For 14 films with (110) faces, the table gives the maximum atomic spin moment and work function that SIESTA 5.4.2 yields at the RPBE level. We take the crystal structures as relaxed with PBEsol and do not relax them again.

```
crystal        crystal structure                    film  max. spin moment of an atom (μB)  work function (eV)
MnFePdSi(110)              F-43m                   4.1 Å                               3.9                 4.1
MnInNi2(110)             Heusler                   8.4 Å                               4.0                 4.1
Mn2CdSi(110)              P4/mmm                   5.8 Å                               3.1                 3.9
FeNiPt2(110)                Pmmm                   8.6 Å                               3.2                 4.8
Co4Rh(110)                  I4/m                  11.9 Å                               2.1                 3.8
GaFeCo2(110)                   –  8 Å, Ga at the surface                               2.7                 4.4
AlFeCo2(110)                   –  8 Å, Al at the surface                               2.7                 4.4
FeCo(110)                      –  8 Å, Fe at the surface                               2.9                 4.5
CoMoSi(110)         half-Heusler                   9.7 Å                               0.0                 4.4
FeNi(110)                 P4/mmm                   7.0 Å                               3.0                 4.0
CrN(110)               rock salt                   4.3 Å                               2.5                 4.3
Ni(110)                      fcc                  18.4 Å                               0.8                 3.8
FeNiB2(110)                 Amm2                   6.2 Å                               1.3                 5.1
AlFe2Co(110)                   –  8 Å, Co at the surface                               2.6                 4.4
```

Across the table, the work function gives no clear guide to the maximum atomic spin moment. The mean work function reaches 4.5 eV among the 8 crystals that contain iron and 4.0 eV among the rest.